# Crystals of space group Pm that contain selenium: mean nearest-neighbour distance and lattice parameter b

This table covers 13 crystals of space group Pm that contain selenium. Their mean nearest-neighbour distance and lattice parameter b were calculated in VASP at the PBE+D3(BJ) level.

| crystal | mean nearest-neighbour distance (Å) | b (Å) |
|---|---|---|
| WMo3Te2SeS5 | 2.46 | 3.249 |
| Re2W2SeS7 | 2.40 | 3.144 |
| Sn4Se3S5 | 2.62 | 3.732 |
| Mo4TeSe4S3 | 2.47 | 3.255 |
| HfSn3Se3S5 | 2.60 | 3.701 |
| Bi2SbAsTe3Se3 | 2.88 | 4.150 |
| Ti4TeSe6S | 2.53 | 3.420 |
| Mo4Te7Se | 2.70 | 3.442 |
| W3MoTe5Se3 | 2.63 | 3.388 |
| Mo4Te3Se2S3 | 2.49 | 3.313 |
| W3MoTe2SeS5 | 2.46 | 3.256 |
| WTeSe | 2.63 | 3.380 |
| ZrMo3Te5Se3 | 2.65 | 3.361 |

Of all entries, Bi2SbAsTe3Se3 has the largest mean nearest-neighbour distance, at 2.88 Å, and Re2W2SeS7 the smallest, at 2.40 Å. On the whole, entries whose mean nearest-neighbour distance is larger also show a larger lattice parameter b. Compare ZrMo3Te5Se3 and HfSn3Se3S5: ZrMo3Te5Se3 has the larger mean nearest-neighbour distance, 2.65 Å against 2.60 Å, yet its lattice parameter b of 3.361 Å is smaller than the 3.701 Å found for HfSn3Se3S5. Here too the tendency fails, for Mo4Te7Se and Sn4Se3S5. Mo4Te7Se has the larger mean nearest-neighbour distance (2.70 Å against 2.62 Å), and still its lattice parameter b is smaller (3.442 Å against 3.732 Å for Sn4Se3S5).